### Computed maximum atomic spin moment, formation energy and density for crystals of space group P4/mmm

Listed here are 15 crystals of space group P4/mmm together with their maximum atomic spin moment, formation energy and density, which were computed with PBE using VASP.

```
crystal     max. spin moment of an atom (μB)  formation energy (eV/atom)  density (g/cm³)
La2VAlO6                                1.63                      -3.096            6.490
LiMg6CrO8                               2.76                      -2.520            3.665
Ti2Co5NiW2                              1.36                      -0.072           10.529
AlCoNi6                                 1.83                      -0.205            8.166
DyBi2ClO4                               4.83                      -1.990            8.145
Co2NiIr                                 1.54                       0.069           12.813
InFeCo2                                 2.79                       0.048            8.940
NaScFe2O4                               2.73                      -1.817            4.462
MnFe5Co4                                2.79                      -0.017            8.268
CuHg2Ru                                 1.08                       0.455           13.767
Ba2TiMnO6                               2.70                      -2.620            6.189
MnFe2Co9                                2.59                       0.039            8.674
GaFe6Pt                                 2.56                      -0.089            9.965
MgFeCo2                                 2.60                       0.032            6.506
In2CoNi                                 0.89                       0.023            9.254
```

The density and the formation energy tend to rise together: where the density is higher, the formation energy is mostly higher too. The tendency does not hold for every pair. Ti2Co5NiW2 has the higher density (10.529 g/cm³ against 8.674 g/cm³ for MnFe2Co9), yet its formation energy of -0.072 eV/atom is lower than that of MnFe2Co9, at 0.039 eV/atom. A mean formation energy of -2.409 eV/atom is found for the 5 crystals that contain oxygen, against 0.028 eV/atom for all other entries.

Because PBE usually overestimates volumes slightly, the densities it gives are slightly lower than measured. Whether every crystal listed here can be made is not something these calculations reveal, and some are known only as computed structures.